# Band gaps of crystals that contain sodium from calculation

Calculations with VASP 6.6.1 at the PBEsol level yielded the band gaps reported below for 8 crystals that contain sodium. The mean atomic mass is not a calculated result but follows directly from the chemical formula.

```
crystal        structure  mean atomic mass (u)  band gap (eV)
KNaNb2S6            Pmm2                 44.03          0.000
NaLaNi4Si2         P-6m2                 56.61          0.000
Na4Mg2Se3S          Fmm2                 40.95          2.299
NaTa2AgO6           Amm2                 58.88          2.116
Na2Ag8Te3Se3        Pmm2                 95.54          0.000
NaIn3         Cu3Au type                 91.86          0.000
KNaI2             P4/mmm                 78.97          3.410
NaRePb2O6          Fm-3m                 71.96          1.356
```

Comparing the band gap with the mean atomic mass, we find no clear trend in this table.